Comparing defect formation energy, maximum shift of a host atom and outward shift of the neighbours across point defects in crystals that contain arsenic

For 13 point defects in crystals that contain arsenic, we worked out the defect formation energy, maximum shift of a host atom and outward shift of the neighbours. The method was PBEsol, and the program was VASP 6.6.1. The table shows the values.

| crystal | crystal structure | defect | defect formation energy (eV) | max. shift of a host atom (Å) | mean outward shift of neighbours (Å) |
|---|---|---|---|---|---|
| AlGaSbAs | P3m1 | Ga vacancy, cell of 35 atoms | 2.557 | 0.52 | -0.25 |
| Al5Sb3As2 | I-4m2 | As vacancy, cell of 29 atoms | 3.639 | 0.46 | -0.35 |
| Ga2SbAs | R3m | Sb vacancy (site 1 of 2), cell of 31 atoms | 2.314 | 0.46 | -0.26 |
| Al2Ga2AsP3 | Amm2 | As vacancy, cell of 31 atoms | 3.279 | 0.30 | -0.29 |
| Ga4As3P | P-43m | As-on-Ga antisite, cell of 32 atoms | 2.155 | 0.22 | 0.13 |
| SrCo2As2 | I4/mmm | Co vacancy, cell of 24 atoms | 0.491 | 0.20 | -0.20 |
| AlIn4AsP4 | R3m | Al-on-In antisite (site 3 of 4), cell of 30 atoms | -0.620 | 0.16 | -0.14 |
| Ga7Sb2As4P | R3m | As-on-Ga antisite (site 5 of 7), cell of 42 atoms | 1.969 | 0.14 | 0.12 |
| In4SbAsP2 | Pm | Sb-on-As antisite, cell of 32 atoms | 0.392 | 0.14 | 0.13 |
| LaAsTe | Pnma | As-on-Te antisite, cell of 24 atoms | 1.319 | 0.13 | -0.08 |
| Ga6Sb3AsP2 | P3m1 | Ga-on-P antisite (site 1 of 2), cell of 36 atoms | 1.668 | 0.07 | 0.02 |
| AlGa2As2P | I-4m2 | As-on-P antisite, cell of 30 atoms | 0.144 | 0.07 | 0.07 |
| In2AsP | Pmm2 | As-on-In antisite (site 4 of 6), cell of 24 atoms | 1.837 | 0.06 | -0.05 |

The defect formation energy and the maximum shift of a host atom tend to rise together. A crystal with a higher defect formation energy usually has a larger maximum shift of a host atom too. Compare the As-on-In antisite in In2AsP with the Al-on-In antisite in AlIn4AsP4. The defect formation energy is higher for the As-on-In antisite in In2AsP (1.837 eV) than for the Al-on-In antisite in AlIn4AsP4 (-0.620 eV). But the maximum shift of a host atom of the As-on-In antisite in In2AsP (0.06 Å) is smaller than that of the Al-on-In antisite in AlIn4AsP4 (0.16 Å).